### The effective electron mass and minimum direct gap of crystals that contain titanium

My calculations with GLLB-SC in GPAW gave the effective electron mass and minimum direct gap of the 14 crystals that contain titanium shown in the table. All structures were taken from an earlier relaxation with PBEsol. Unlike the other columns, the mean atomic mass comes from the formula and not from the calculations.

| crystal | electron mass (mₑ) | minimum direct gap (eV) | mean atomic mass (u) |
|---|---|---|---|
| TiC (zinc blende) | 0.5 | 1.2 | 29.9 |
| TiPdSn (half-Heusler) | 0.7 | 1.4 | 91.0 |
| SrTiO3 (P4mm) | 0.8 | 4.3 | 36.7 |
| Sr2HfTiO6 (P4/mmm) | 0.9 | 4.8 | 49.8 |
| TiO2 (P3_121) | 1.4 | 5.9 | 26.6 |
| PbTiO3 (Amm2) | 1.0 | 3.7 | 60.6 |
| TiSi2C3 (Cmc2_1) | 0.6 | 2.0 | 23.3 |
| Ba2HfTiO6 (Amm2) | 2.7 | 5.2 | 59.7 |
| TiSn3Se2S6 (Cm) | 0.5 | 0.9 | 62.9 |
| HfTiO4 (Cmmm) | 1.2 | 4.4 | 48.4 |
| TiO2 (P3_221) | 1.4 | 5.9 | 26.6 |
| CaTiO3 (Amm2) | 0.9 | 4.9 | 27.2 |
| BaSrTi2O6 (Fm-3m) | 0.8 | 3.8 | 41.7 |
| Ti3GeO8 (P2/m) | 0.9 | 3.6 | 28.7 |

- If I only take the 3 crystals that contain hafnium, the mean effective electron mass is 1.6 mₑ. The other crystals give a mean of 0.9 mₑ.
- When I compared the effective electron mass with the minimum direct gap, a larger effective electron mass was most of the time linked to a larger minimum direct gap.
- I noticed at least one case that does not fit. With 0.9 mₑ, the effective electron mass of Ti3GeO8 is larger than the 0.8 mₑ of SrTiO3, but the minimum direct gap of Ti3GeO8 is smaller, at 3.6 eV against 4.3 eV.